### Entropy at 298 K and density across a set of elemental crystals

For 9 elemental crystals, the table gives the entropy at 298 K and density obtained from PBEsol calculations in VASP.

\begin{tabular}{lrr}
\hline
crystal & entropy at 298 K (J/(K·mol of atoms)) & density (g/cm³) \\
\hline
C (P6\_3/mmc) & 2.4 & 3.5 \\
Cu (R-3m) & 31.4 & 9.3 \\
Nb (Fd-3m) & 34.0 & 8.5 \\
Pt (fcc) & 40.9 & 21.6 \\
Pt (P6\_3/mmc) & 42.1 & 21.5 \\
Y (fcc) & 44.8 & 4.8 \\
Hf (fcc) & 48.4 & 13.8 \\
Pb (fcc) & 62.4 & 11.5 \\
Ba (fcc) & 62.8 & 3.9 \\
\hline
\end{tabular}

Of all entries, Pt (fcc) shows the highest density and C the lowest, with 21.6 g/cm³ and 3.5 g/cm³ respectively. Between the entropy at 298 K and the density, no clear relation can be seen in these results. Pb and Ba have nearly the same entropy at 298 K (62.4 J/(K·mol of atoms) and 62.8 J/(K·mol of atoms)) but clearly different densities: 11.5 g/cm³ and 3.9 g/cm³.